The table holds the distance to the site's neighbours and substitution energy of 10 phosphorus-doped crystals. All values are my own calculations with r2SCAN, run in VASP.

```
crystal   crystal structure                     defect  mean distance to neighbours (Å)  substitution energy (eV)
CaN2                 I4/mmm  P-doped, cell of 24 atoms                             1.59                      0.90
IrO2                   Pa-3  P-doped, cell of 24 atoms                             2.05                      1.67
Mg2ZnO3              I4/mmm  P-doped, cell of 30 atoms                             2.31                      7.52
BaRh2As2             I4/mmm  P-doped, cell of 25 atoms                             2.32                     −0.40
Si11Sn                 P3m1  P-doped, cell of 48 atoms                             2.36                      0.30
Si3Ge                  P3m1  P-doped, cell of 36 atoms                             2.37                      0.54
TiTaCN                  R3m  P-doped, cell of 28 atoms                             2.37                      2.37
Si13Ge3                  Cm  P-doped, cell of 32 atoms                             2.37                      0.29
Y3C2I                 P-3m1  P-doped, cell of 24 atoms                             2.71                     −2.04
PbSe              rock salt  P-doped, cell of 32 atoms                             2.96                      2.07
```

P-doped PbSe has the largest distance to the site's neighbours in the table, 2.96 Å, and P-doped CaN2 the smallest, 1.59 Å. In this set the substitution energy does not follow the distance to the site's neighbours in any clear way. I note that P-doped Mg2ZnO3 and P-doped BaRh2As2 share nearly the same distance to the site's neighbours (2.31 Å, 2.32 Å) but differ clearly in substitution energy (7.52 eV, −0.40 eV).

These are neutral defects. Any atoms added or removed are exchanged with the pure elements.